The table lists 6 sheets that contain indium with their electron affinity, ionisation energy and minimum direct gap. We calculate all values with PBE+D3 in VASP. All structures are first relaxed with PBE+D3(BJ). Only then do we compute the values.

```json
[
  {"crystal": "InCuP2Se6", "form": "single layer", "electron affinity (eV)": 4.385, "ionisation energy (eV)": 5.002, "minimum direct gap (eV)": 0.6},
  {"crystal": "InTe", "form": "parallel, Te over Te", "electron affinity (eV)": 3.927, "ionisation energy (eV)": 5.184, "minimum direct gap (eV)": 1.3},
  {"crystal": "InSe", "form": "turned 180°, Se over In", "electron affinity (eV)": 4.550, "ionisation energy (eV)": 5.663, "minimum direct gap (eV)": 1.2},
  {"crystal": "In3Se2S", "form": "2 layers", "electron affinity (eV)": 4.574, "ionisation energy (eV)": 5.745, "minimum direct gap (eV)": 1.2},
  {"crystal": "GaInSeS", "form": "single layer", "electron affinity (eV)": 4.469, "ionisation energy (eV)": 5.831, "minimum direct gap (eV)": 1.4},
  {"crystal": "LiInI2Br2", "form": "2 layers", "electron affinity (eV)": 5.086, "ionisation energy (eV)": 6.653, "minimum direct gap (eV)": 1.6}
]
```

The minimum direct gap ranges from 0.6 eV for InCuP2Se6 to 1.6 eV for LiInI2Br2. Crystals with a higher ionisation energy mostly have a larger minimum direct gap as well. An exception is In3Se2S against InTe. Its ionisation energy is higher (5.745 eV against 5.184 eV), yet its minimum direct gap is smaller (1.2 eV against 1.3 eV).